# Computed values of density and mean nearest-neighbour distance for crystals of space group R-3m

I used tblite 0.8.0 with GFN1-xTB to calculate the density and mean nearest-neighbour distance for 12 crystals of space group R-3m. The table gives the values I obtained. The column with the mean atomic mass only depends on the formula, so it is not a calculated result.

| crystal | density (g/cm³) | mean nearest-neighbour distance (Å) | mean atomic mass (u) |
|---|---|---|---|
| Si4Sn | 3.2 | 2.429 | 46.2 |
| Al4AsP3 | 3.4 | 2.554 | 34.5 |
| SiGe | 3.6 | 2.447 | 50.4 |
| Si5GeN8 | 4.2 | 1.852 | 23.2 |
| Ti2C | 4.7 | 2.128 | 35.9 |
| SiGe2Sn | 4.7 | 2.522 | 73.0 |
| Si5SnN8 | 4.7 | 1.848 | 26.5 |
| Ti7CN6 | 5.5 | 2.077 | 30.8 |
| Ge2Sn3 | 5.6 | 2.653 | 100.3 |
| Si5PbN8 | 5.6 | 1.874 | 32.8 |
| ZrTi3N4 | 6.4 | 2.103 | 36.4 |
| ZnPb6Se7 | 8.7 | 2.924 | 133.0 |

There is a rough trend in the table. The crystals with a larger mean nearest-neighbour distance usually also have a higher mean atomic mass. I noticed at least one case that does not fit. With 2.554 Å, the mean nearest-neighbour distance of Al4AsP3 is larger than the 2.429 Å of Si4Sn, but the mean atomic mass of Al4AsP3 is lower, at 34.5 u against 46.2 u. I found the largest mean nearest-neighbour distance for ZnPb6Se7, at 2.924 Å, while the smallest belongs to Si5SnN8, at 1.848 Å.